### Crystals with the hcp structure: volume per atom and density

The unnamed code was used to calculate volume per atom and density at the RPBE level for 16 crystals with the hcp structure, and the table reports the values obtained.

```
crystal	volume per atom (Å³)	density (g/cm³)
Ca	44.72	1.5
La	39.93	5.8
Gd	35.44	7.4
Y	34.19	4.3
Sc	25.60	2.9
Cd	24.10	7.7
Mg	23.75	1.7
Hf	23.12	12.8
Se	23.08	5.7
Al	16.93	2.6
W	16.75	18.2
Mo	16.35	9.7
Re	15.12	20.4
Ir	14.76	21.6
Ru	13.96	12.0
Fe	10.43	8.9
```

In general, where the volume per atom is larger, the density is lower. The tendency does not hold for La compared with Mg. Although the volume per atom of La is larger (39.93 Å³ against 23.75 Å³), its density, 5.8 g/cm³, is higher than the 1.7 g/cm³ of Mg. The mean atomic mass is 139 u for La and 24 u for Mg. This difference accounts for the higher density of La, despite its larger volume per atom, because density equals mean atomic mass over volume per atom. The largest value of volume per atom is found for Ca, the smallest for Fe. The two values are 44.72 Å³ and 10.43 Å³. The volume per atom is almost equal for Al (16.93 Å³) and W (16.75 Å³). The density, however, differs clearly: 2.6 g/cm³ against 18.2 g/cm³.